### Computed substitution energy and maximum gap near the Fermi level of selected point defects in crystals that contain fluorine

The table lists the substitution energy and maximum gap near the Fermi level of 16 point defects in crystals that contain fluorine, calculated with PBEsol in VASP.

```
crystal     crystal structure                                                              defect  substitution energy (eV)  max. gap near the Fermi level (eV)
SrF2                 fluorite                                          Na-doped, cell of 24 atoms                      7.16                                 6.8
LiHF2                    R-3m                                           S-doped, cell of 32 atoms                      6.44                                 4.6
BaLiF3       cubic perovskite                                          Zn-doped, cell of 40 atoms                      5.94                                 6.4
NaF                 rock salt                                          Hg-doped, cell of 32 atoms                      4.60                                 3.2
ZrVF6                   Fm-3m                                          Ta-doped, cell of 32 atoms                      4.16                                 0.4
BaSnF6                    R-3                                          In-doped, cell of 32 atoms                      3.93                                 5.6
KMgF3        cubic perovskite                                          Zn-doped, cell of 35 atoms                      3.80                                 6.3
Ba3In2O5F2             I4/mmm                                          Pb-doped, cell of 24 atoms                      2.12                                 0.2
NiF2                   rutile  O-doped, −0.8% biaxial strain in the (001) plane, cell of 24 atoms                      1.60                                 0.4
BaF2                 fluorite                                           Y-doped, cell of 24 atoms                      1.36                                 5.9
SnF2                 P4_12_12                                          In-doped, cell of 24 atoms                      1.08                                 1.5
Sr3AlO4F               I4/mcm                                          Ca-doped, cell of 36 atoms                      0.39                                 4.2
KBe2BO3F2                 R32                                          Rb-doped, cell of 36 atoms                     −0.02                                 6.1
NaHF2                    R-3m                                          Li-doped, cell of 32 atoms                     −0.15                                 6.9
PbBrF                  P4/nmm                                          Cl-doped, cell of 24 atoms                     −0.21                                 2.5
KNiF3        cubic perovskite                                          Sr-doped, cell of 30 atoms                     −1.92                                 1.2
```

The largest maximum gap near the Fermi level is found for Li-doped NaHF2, the smallest maximum gap near the Fermi level for Pb-doped Ba3In2O5F2. The data give no consistent trend linking maximum gap near the Fermi level to substitution energy. Defects are treated in the neutral charge state. Formation energies are given relative to the pure elements as reservoirs.